Table of minimum direct gaps for crystals of space group P2/m

The minimum direct gaps of 8 crystals of space group P2/m are given below. These values come from calculations with r2SCAN+D3(BJ) in GPAW 26.7.0. The crystal structures were relaxed beforehand with PBE+D3(BJ). The calculations do not produce the mean atomic mass. That value is fixed by the composition of each crystal.

```
crystal     mean atomic mass (u)  minimum direct gap (eV)
GeSn3O8                     46.4                    2.421
SnSeS                       76.6                    1.220
MgZnCl4                     38.6                    5.141
CaMgCd2Cl8                  47.7                    4.452
GeSnSe2S2                   68.9                    0.562
GeSnS4                      53.3                    1.307
GaCuBr4                     75.5                    0.498
GeSn3Se8                    88.4                    0.399
```

For MgZnCl4 the minimum direct gap is 5.141 eV, the largest value in the table. For GeSn3Se8 it is 0.399 eV, the smallest value. The mean atomic mass and the minimum direct gap are roughly opposed here. A higher mean atomic mass generally comes with a smaller minimum direct gap. An example against the trend is SnSeS compared with GeSnSe2S2. With 76.6 u against 68.9 u, SnSeS has the higher mean atomic mass. Its minimum direct gap, however, is larger: 1.220 eV against 0.562 eV. Consider only the 5 crystals that contain tin. Their mean minimum direct gap comes to 1.182 eV. The remaining crystals give a mean of 3.364 eV.